### Calculated band gap, net spin moment per atom and mean nearest-neighbour distance of sheets that contain chromium

Using PBE+D3(BJ) as implemented in GPAW, the band gap, net spin moment per atom and mean nearest-neighbour distance were calculated for 6 sheets that contain chromium. The results are shown below.

```
crystal                    form  band gap (eV)  net moment per atom (μB)  mean nearest-neighbour distance (Å)
CrMoGe2Te6             2 layers          0.000                     0.557                                2.601
CrSiTe3                2 layers          0.407                     0.600                                2.520
CrGeTe3                2 layers          0.252                     0.600                                2.591
Cr2SiGeTe6             2 layers          0.313                     0.600                                2.554
Cr2SeS2     parallel, S over Cr          0.000                     0.891                                2.248
CrI2               single layer          0.194                     1.333                                2.741
```

In this table, the band gap and the mean nearest-neighbour distance show no clear relation.